Calculated maximum atomic spin moment and maximum gap near the Fermi level of point defects in crystals that contain oxygen

I calculated the maximum atomic spin moment and maximum gap near the Fermi level of 10 point defects in crystals that contain oxygen with RS-DDH, using the unnamed plane-wave code, and collect the results in the table below. I took the crystal structures from earlier relaxations performed with HSE06.

| crystal | crystal structure | defect | max. spin moment of an atom (μB) | max. gap near the Fermi level (eV) |
|---|---|---|---|---|
| BaNi2As2O8 | R-3 | Ge-doped, cell of 52 atoms | 1.747 | 4.0 |
| SrTiO3 | I4/mcm | Si-doped, cell of 40 atoms | 0.654 | 1.8 |
| LiNbO3 | R3c | In-doped, cell of 40 atoms | 0.573 | 3.0 |
| BaGeB2O6 | R-3 | N-doped, cell of 40 atoms | 0.513 | 4.9 |
| InAgSe2O8 | C2/m | N-doped, cell of 48 atoms | 0.509 | 3.4 |
| SnO2 | Pbcn | Ag-doped, cell of 24 atoms | 0.355 | 2.1 |
| Sr2TiO4 | I4/mmm | P-doped, cell of 35 atoms | 0.310 | 2.4 |
| YGaO3 | P6_3cm | P-doped, cell of 30 atoms | 0.305 | 2.3 |
| Y2O3 | Ia-3 | As-doped, cell of 40 atoms | 0.304 | 2.6 |
| Y2Si2O7 | P2_1/m | H-doped, cell of 44 atoms | 0.094 | 4.2 |

The maximum atomic spin moments and maximum gaps near the Fermi level in the table do not vary together in any evident manner. At 4.9 eV, the maximum gap near the Fermi level of N-doped BaGeB2O6 is the largest in the table. The smallest maximum gap near the Fermi level, 1.8 eV, belongs to Si-doped SrTiO3.